Here I collect 19 films that contain selenium together with their electron affinity, ionisation energy and band gap. All values come from my own HSE06@PBE calculations in GPAW. I should add that the structures themselves were relaxed earlier with r2SCAN, not with the method used for these values.

```
crystal          crystal structure    film  electron affinity (eV)  ionisation energy (eV)  band gap (eV)
Pb6Te5Se(10-10)              P-3m1   3.9 Å                    3.88                     4.8            0.9
PtSnSe(001)                  P2_13   6.4 Å                    4.58                     5.6            1.1
Pb7SeS6(100)                  C2/m   8.6 Å                    3.81                     5.0            1.2
Ge2TeSe(010)                    Cm   6.1 Å                    4.12                     5.3            1.2
Mg3Se2S(10-10)               P-3m1   9.8 Å                    3.36                     5.0            1.6
AlInTl2Se4(100)              I-42m   4.0 Å                    4.41                     6.1            1.7
ZrSe2(100)                  Pca2_1  10.0 Å                    2.83                     4.6            1.7
ZrSeO(100)                  P4/nmm   5.5 Å                    3.48                     5.3            1.8
Cd3TeSeS(100)                 Imm2   8.7 Å                    4.02                     5.9            1.9
Ag4TeSe(010)                    Pc   4.3 Å                    3.64                     5.7            2.0
Cd2HgSeS2(010)                  Cm   6.2 Å                    4.08                     6.3            2.2
Pb2SeS(100)                 P4/nmm   4.2 Å                    2.98                     5.2            2.2
LuAgSe2(001)            P2_12_12_1  13.4 Å                    4.15                     6.4            2.3
CdSe(10-10)               wurtzite   3.7 Å                    3.65                     6.2            2.5
RbBSe3(001)                 P2_1/c   5.9 Å                    2.66                     5.2            2.6
MgCdSe2(11-20)                 R3m  10.8 Å                    3.81                     6.5            2.7
LiInSe2(010)                Pna2_1  12.6 Å                    3.91                     6.6            2.7
Cd3TeSe2(110)               Cmc2_1   4.3 Å                    3.40                     6.3            2.9
Mg4Se3S(11-20)               P-6m2   8.9 Å                    2.89                     6.1            3.2
```

If I compare two crystals from the table, the one with the larger band gap more often than not has the higher ionisation energy. I would point to RbBSe3(001) and AlInTl2Se4(100) as a case that goes against this. Although RbBSe3(001) has the larger band gap (2.6 eV, compared with 1.7 eV), its ionisation energy (5.2 eV) is lower than that of AlInTl2Se4(100) (6.1 eV). ZrSe2(100) and PtSnSe(001) break the tendency too. I get a larger band gap for ZrSe2(100) (1.7 eV, compared with 1.1 eV for PtSnSe(001)), but the ionisation energy of ZrSe2(100) is lower, at 4.6 eV compared with 5.6 eV. I find the largest band gap for Mg4Se3S(11-20), at 3.2 eV, and the smallest for Pb6Te5Se(10-10), at 0.9 eV. Among the 3 crystals that contain lead, the band gap averages 1.4 eV. Among the others it averages 2.1 eV.